# Maximum zone-centre phonon frequency without LO shift and formation energy for a set of crystals of space group Amm2

The following 10 crystals of space group Amm2 were calculated with PET-OMat-S, using UPET. For each crystal the table shows the maximum zone-centre phonon frequency without LO shift and formation energy.

| crystal | max. phonon at Γ, no LO shift (cm⁻¹) | formation energy (eV/atom) |
|---|---|---|
| GePN3 | 1072.09 | -0.1746 |
| Ti3SiN2 | 662.19 | -1.0457 |
| FePtB2 | 602.59 | -0.0819 |
| Al12CuRu | 415.40 | -0.1476 |
| MgZn2CdS4 | 331.39 | -0.9099 |
| TaNbSe5 | 238.03 | -0.3824 |
| Zr3Ta3Pb4 | 198.38 | 0.3176 |
| ZrNbAg2 | 184.05 | 0.1285 |
| BaZrGa2Pb2 | 174.60 | -0.2338 |
| GdScSb4 | 160.55 | -0.6052 |

The maximum zone-centre phonon frequency without LO shift ranges from 160.55 cm⁻¹ for GdScSb4 to 1072.09 cm⁻¹ for GePN3. The maximum zone-centre phonon frequency without LO shift and the formation energy do not appear to be related in any clear way for these crystals. The 3 crystals that contain zirconium have a mean maximum zone-centre phonon frequency without LO shift of 185.68 cm⁻¹, compared with 497.46 cm⁻¹ for the others.